Calculated Poisson's ratio and estimated Vickers hardness of crystals that contain phosphorus

Below you will find 12 crystals that contain phosphorus, each with its Poisson's ratio and estimated Vickers hardness. These numbers were calculated, not measured: the method is PET-OMat-S+D3(BJ), and the program is UPET 0.3.1.

```
crystal            Poisson's ratio  estimated Vickers hardness (GPa)
BP (zinc blende)            0.1339                              23.5
Ga5Sb2AsP2 (P1)             0.2457                               5.8
Ga3AsP2 (Imm2)              0.2461                               7.0
Ga5Sb3AsP (P1)              0.2511                               5.2
AlGaSbP (Pmm2)              0.2640                               5.5
Ga2In3P5 (C2)               0.2778                               5.6
AlGa2In2P5 (C222)           0.2782                               5.9
Al2GaSbP2 (P3m1)            0.2940                               4.9
In4SbAsP2 (Amm2)            0.2958                               3.8
InP (zinc blende)           0.2967                               4.5
In7Sb3As3P (P1)             0.2977                               3.5
In4Sb2AsP (P-42m)           0.3046                               3.4
```

The Poisson's ratio runs from 0.1339 for BP up to 0.3046 for In4Sb2AsP. As a general tendency, the Poisson's ratio is lower where the estimated Vickers hardness is higher. The trend is not followed by AlGa2In2P5 and Ga5Sb3AsP. The estimated Vickers hardness of AlGa2In2P5 is higher (5.9 GPa, against 5.2 GPa for Ga5Sb3AsP), while the Poisson's ratio of AlGa2In2P5, at 0.2782, is higher than the 0.2511 of Ga5Sb3AsP.